For 11 point defects in crystals that contain zirconium, the outward shift of the neighbours, maximum gap near the Fermi level and defect formation energy were calculated with r2SCAN, using the unnamed plane-wave code, and are collected in the following table.

```
crystal       crystal structure                                             defect  mean outward shift of neighbours (Å)  max. gap near the Fermi level (eV)  defect formation energy (eV)
ZrHf3O8                   I-42m         Hf vacancy (site 2 of 2), cell of 47 atoms                                 0.038                                 3.4                          17.1
ZrHf2TiO8                   I-4                       Ti vacancy, cell of 47 atoms                                 0.163                                 2.2                          15.6
BaZrS3                     Pnma                       Ba vacancy, cell of 39 atoms                                 0.056                                 1.2                           7.8
ZrHf2Te2S4                    –                Hf vacancy, sheet, cell of 35 atoms                                 0.327                                 1.0                           6.6
ZrTi3O8                      Pm          O vacancy (site 8 of 8), cell of 23 atoms                                 0.012                                 3.0                           5.5
Mg2ZrTiS6                    R3                Mg-on-Zr antisite, cell of 40 atoms                                 0.020                                 1.3                           4.3
ZrHf2Ni4Sb4               I-42m                Sb-on-Hf antisite, cell of 33 atoms                                -0.026                                 0.4                           3.4
Zr2Sn2SeS7                   Cm          S vacancy (site 3 of 5), cell of 23 atoms                                 0.105                                 0.6                           1.5
ZrSi2Ge2SnN8                 Pm  Zr-on-Si antisite (site 2 of 2), cell of 28 atoms                                 0.232                                 2.3                           0.3
ZrHf2N4                    Cmcm                Hf-on-Zr antisite, cell of 42 atoms                                -0.015                                 0.3                           0.0
Zr3GeO8                   I-42m                Zr-on-Ge antisite, cell of 48 atoms                                 0.205                                 4.6                          -4.8
```

The defect formation energy ranges from -4.8 eV for the Zr-on-Ge antisite in Zr3GeO8 to 17.1 eV for the Hf vacancy in ZrHf3O8. When the crystals are compared by defect formation energy and by maximum gap near the Fermi level, no clear connection between the two is found.